What follows is a set of 8 point defects in crystals that contain tungsten, with the change in volume per atom and distance to the site's neighbours of each worked out by calculation with CHGNet 0.3.0+D3(BJ) in the chgnet package.

<table>
<tr><th>crystal</th><th>crystal structure</th><th>defect</th><th>change in volume (%)</th><th>mean distance to neighbours (Å)</th></tr>
<tr><td>WMo3Se8</td><td>P-6m2</td><td>Sn-doped, cell of 36 atoms</td><td>1.81</td><td>2.69</td></tr>
<tr><td>WMoS4</td><td>P-6m2</td><td>6.25% Cl</td><td>0.54</td><td>2.49</td></tr>
<tr><td>WS2</td><td>P6_3/mmc</td><td>Co-doped, cell of 24 atoms</td><td>−2.04</td><td>2.32</td></tr>
<tr><td>WSeS</td><td>Cm</td><td>12.5% As</td><td>−0.57</td><td>2.54</td></tr>
<tr><td>WMo3Se3S5</td><td>Pm</td><td>Fe-doped, cell of 24 atoms</td><td>−0.74</td><td>2.39</td></tr>
<tr><td>WMo3S8</td><td>Cm</td><td>4.17% Cl</td><td>0.75</td><td>2.49</td></tr>
<tr><td>WMoSe4</td><td>P-6m2</td><td>I-doped, cell of 24 atoms</td><td>2.46</td><td>2.76</td></tr>
<tr><td>WMoSeS3</td><td>P3m1</td><td>8.33% Cl</td><td>0.50</td><td>2.49</td></tr>
</table>

Of all the crystals here, I-doped WMoSe4 has the largest change in volume per atom, at 2.46 %, and Co-doped WS2 the smallest change in volume per atom, at −2.04 %. As a loose trend, the distance to the site's neighbours is larger in those crystals whose change in volume per atom is larger. The trend is not without exceptions. The change in volume per atom of WMoS4 with 6.25% Cl is larger than that of WSeS with 12.5% As, 0.54 % compared with −0.57 %, but the distance to the site's neighbours of WMoS4 with 6.25% Cl is smaller: 2.49 Å against 2.54 Å.